### Calculated band gaps of crystals that contain magnesium

For this report I calculated the band gaps of 10 crystals that contain magnesium with r2SCAN, using VASP 6.6.1, and the results are collected in the table. All structures were taken from an earlier relaxation with PBE. The column with the mean atomic mass only depends on the formula, so it is not a calculated result.

```
crystal     structure  mean atomic mass (u)  band gap (eV)
MgZnO2          P-4m2                  30.4          2.401
MgZnSi2N4          Pc                  25.2          3.893
MgSnP2           Ima2                  51.2          0.000
BaSrMgReO6      F-43m                  53.1          0.000
MgSiSb2        Pna2_1                  74.0          0.987
MgCd3O4         Pm-3m                  53.2          0.363
Mg3Zn4O7          R3m                  31.9          1.820
Mg2Ni2Sn       P4/mbm                  56.9          0.000
MgSiN2           P3m1                  20.1          1.935
Mg2ZnAu3         R-3m                 117.5          0.000
```

When I compared the mean atomic mass with the band gap, a higher mean atomic mass was most of the time linked to a smaller band gap. For MgSiSb2 and MgSnP2, the relation is reversed. The mean atomic mass of MgSiSb2 is higher (74.0 u against 51.2 u), but its band gap is larger (0.987 eV against 0.000 eV). I split the table into the 3 crystals that contain silicon and the rest. The first group has a mean band gap of 2.272 eV, the second one of 0.655 eV.